## Calculated mean nearest-neighbour distance, formation energy, density and bulk modulus of crystals that contain antimony

For 10 crystals that contain antimony, this entry gives mean nearest-neighbour distance, formation energy, density and bulk modulus as obtained from PBEsol calculations in the unnamed plane-wave code.

```
crystal,structure,mean nearest-neighbour distance (Å),formation energy (eV/atom),density (g/cm³),bulk modulus (GPa)
AlB5Sb6,P3m1,2.29,0.38,5.80,87
Ga4In4BiSb3As4,R3m,2.55,-0.13,5.82,52
In6SbAs3P2,P31m,2.60,-0.16,5.39,56
In6Sb2AsP3,P31m,2.60,-0.12,5.30,54
Si3Sb4,P31c,2.61,0.31,4.74,29
Al2In2Sb3As,Amm2,2.63,-0.12,4.99,51
ZnAlSbTe,R3m,2.63,-0.25,4.97,51
In2SbP,P-4m2,2.64,-0.09,5.33,53
Pt2Bi3Sb,R-3,2.74,-0.29,12.82,101
Cd2SbCl,R3m,2.74,-0.26,4.91,28
```

In this set the bulk modulus is highest for Pt2Bi3Sb (101 GPa) and lowest for Cd2SbCl (28 GPa). In most cases, a crystal whose bulk modulus is higher also has a higher density. Compared with Ga4In4BiSb3As4, In6SbAs3P2 has a higher bulk modulus, 56 GPa against 52 GPa. Even so, its density of 5.39 g/cm³ is lower than that of Ga4In4BiSb3As4, 5.82 g/cm³.